For 6 crystals of space group F-43m that contain tin, the Fermi velocity and lattice parameter a below were calculated with optB88-vdW using SIESTA.

```
crystal   mean Fermi velocity (×10⁵ m/s)  a (Å)
MgCuPdSn                          10.889  6.469
Li2AuSn                           10.247  6.568
MgAgPdSn                          10.209  6.665
LiMgPdSn                           9.589  6.536
LiMgAgSn                           9.264  6.758
LiMgAuSn                           8.543  6.718
```

A larger lattice parameter a tends to go with a lower Fermi velocity. Against this, Li2AuSn has a larger lattice parameter a than LiMgPdSn (6.568 Å against 6.536 Å) but a higher Fermi velocity (10.247 ×10⁵ m/s against 9.589 ×10⁵ m/s).

The largest lattice parameter a belongs to LiMgAgSn (6.758 Å), the smallest lattice parameter a to MgCuPdSn (6.469 Å). Mean lattice parameter a: 6.557 Å for the 3 crystals that contain palladium, 6.681 Å for the rest.